This table collects the maximum gap near the Fermi level, maximum atomic spin moment and change in volume per atom of 7 point defects in crystals that contain sulfur. The values come from PBE calculations carried out in VASP.

| crystal | crystal structure | defect | max. gap near the Fermi level (eV) | max. spin moment of an atom (μB) | change in volume (%) |
|---|---|---|---|---|---|
| Rb2PtS2 | Immm | 25% Au | 0.7 | 0.26 | 1.8 |
| CuAgS | Cmcm | Mn-doped, +1.5% biaxial strain in the (001) plane, cell of 24 atoms | 0.3 | 3.66 | 2.3 |
| Na6Sn2S7 | C2/c | In-doped, cell of 30 atoms | 1.9 | 0.17 | −0.7 |
| Sc2CdS4 | I-4 | Pb-doped, cell of 35 atoms | 1.3 | 0.12 | 1.5 |
| Mg2SeS | P3m1 | Sb-doped, cell of 36 atoms | 1.5 | 0.26 | 1.6 |
| CdCu2GeS4 | Pmn2_1 | Cl-doped, cell of 32 atoms | 0.3 | 0.18 | 1.8 |
| Rb2GeS3 | C2/m | 16.7% N | 1.3 | 0.56 | −5.5 |

Of all entries, Mn-doped CuAgS has the largest change in volume per atom, at 2.3 %. Rb2GeS3 with 16.7% N has the smallest, at −5.5 %. Where the maximum gap near the Fermi level is larger, the change in volume per atom is mostly smaller. The trend does not hold for Sb-doped Mg2SeS against Rb2GeS3 with 16.7% N. Although Sb-doped Mg2SeS has a larger maximum gap near the Fermi level, 1.5 eV compared with 1.3 eV, its change in volume per atom of 1.6 % is larger than the −5.5 % of Rb2GeS3 with 16.7% N.